The table lists the density, elastic constant C12, elastic constant C13 and maximum zone-centre phonon frequency without LO shift of 7 crystals of space group P4/mmm, as calculated with PBEsol in Quantum ESPRESSO 7.5.

| crystal | density (g/cm³) | C12 (GPa) | C13 (GPa) | max. phonon at Γ, no LO shift (cm⁻¹) |
|---|---|---|---|---|
| SrCa2SbN | 4.2 | 33.2 | 19.89 | 316 |
| CaHfSO2 | 5.6 | 79.1 | 33.90 | 560 |
| Cd3SnSe4 | 6.9 | 59.6 | 38.00 | 162 |
| Mg2ZnCdO4 | 5.7 | 116.0 | 113.37 | 554 |
| Ti2GaCu | 6.6 | 105.6 | 122.46 | 256 |
| ScGaN2 | 5.7 | 70.6 | 133.29 | 553 |
| TaCo2Rh | 13.4 | 223.0 | 198.70 | 262 |

TaCo2Rh has the highest elastic constant C12 of the table, 223.0 GPa, and SrCa2SbN the lowest, 33.2 GPa. Where the elastic constant C13 is higher, the elastic constant C12 is usually higher too. ScGaN2 does not follow this tendency. Compared with Mg2ZnCdO4, it has the higher elastic constant C13 (133.29 GPa against 113.37 GPa), but the lower elastic constant C12 (70.6 GPa against 116.0 GPa).